**Calculated formation energy, mean nearest-neighbour distance, minimum direct gap and effective electron mass of crystals that contain potassium**

Table contents: formation energy, mean nearest-neighbour distance, minimum direct gap and effective electron mass of 8 crystals that contain potassium, from PBEsol calculations performed with VASP 6.6.1.

```
crystal               formation energy (eV/atom)  mean nearest-neighbour distance (Å)  minimum direct gap (eV)  electron mass (mₑ)
KN3 (R-3m)                               -0.2446                               1.5972                    4.545               1.087
KHgTe (C2/m)                             -0.5981                               3.0442                    0.529               0.171
CsKTe (half-Heusler)                     -0.9863                               3.6827                    2.247               0.310
K3LiO2 (Pn-3m)                           -1.0518                               2.6431                    1.611               0.421
KInBrCl (P4mm)                           -1.2866                               3.2542                    2.725               0.331
KBe2BCl2O3 (R32)                         -2.3937                               1.7759                    5.704               0.486
KTa3O8 (Pmmn)                            -2.8237                               1.9336                    3.193               1.043
KLaHf2O6 (Amm2)                          -3.4035                               2.1762                    3.711               0.620
```

The effective electron mass of KN3, 1.087 mₑ, is the maximum of the set. The minimum, 0.171 mₑ, belongs to KHgTe. The data show a general trend of effective electron mass falling with increasing mean nearest-neighbour distance. Compared with KHgTe, CsKTe has a larger mean nearest-neighbour distance (3.6827 Å against 3.0442 Å), while its effective electron mass is larger (0.310 mₑ against 0.171 mₑ).